The following values of longitudinal speed of sound and Poisson's ratio were obtained from PET-OMat-S calculations in UPET for 15 crystals that contain aluminium. The mean atomic mass is not a result of the calculations, but follows directly from the formula.

| crystal | structure | longitudinal speed of sound (km/s) | Poisson's ratio | mean atomic mass (u) |
|---|---|---|---|---|
| Mn2Al4NiHg | Pmmm | 5.10 | 0.3229 | 59.6 |
| Al2Ga3Sb3N2 | Cm | 4.54 | 0.3213 | 65.6 |
| Al2CoCu | P4/mmm | 6.23 | 0.2957 | 44.1 |
| TiAl2Cu | Imm2 | 6.10 | 0.2905 | 41.3 |
| Al2BiAs | P3m1 | 4.01 | 0.2833 | 84.5 |
| Al3Ga2In3P3N5 | Cm | 6.17 | 0.2817 | 45.5 |
| NbAlCN | P4/mmm | 8.41 | 0.2802 | 36.5 |
| CrAl8Mo | C2/m | 6.83 | 0.2769 | 36.4 |
| AlGaIn2As4 | Pmm2 | 4.39 | 0.2659 | 78.3 |
| Al3InN4 | P-43m | 8.35 | 0.2543 | 31.5 |
| ZrAlC2 | P4/mmm | 8.05 | 0.2514 | 35.6 |
| TiTaAl4 | P2/m | 6.10 | 0.2474 | 56.1 |
| ScAlIn2N4 | Fmmm | 7.06 | 0.2463 | 44.7 |
| Li3Al2NiO6 | C2/m | 8.03 | 0.2421 | 19.1 |
| AlGa4P5 | R3m | 6.23 | 0.2342 | 46.1 |

Crystals with a higher mean atomic mass tend to have a lower longitudinal speed of sound. An exception is found in NbAlCN and Li3Al2NiO6: although the mean atomic mass of NbAlCN is higher (36.5 u against 19.1 u), its longitudinal speed of sound is higher than that of Li3Al2NiO6 (8.41 km/s against 8.03 km/s). A further exception is AlGa4P5. Its mean atomic mass of 46.1 u is higher than the 41.3 u of TiAl2Cu, yet its longitudinal speed of sound, 6.23 km/s, is higher than that of TiAl2Cu (6.10 km/s). The 4 crystals that contain gallium have a mean longitudinal speed of sound of 5.33 km/s, while the others have a mean of 6.75 km/s.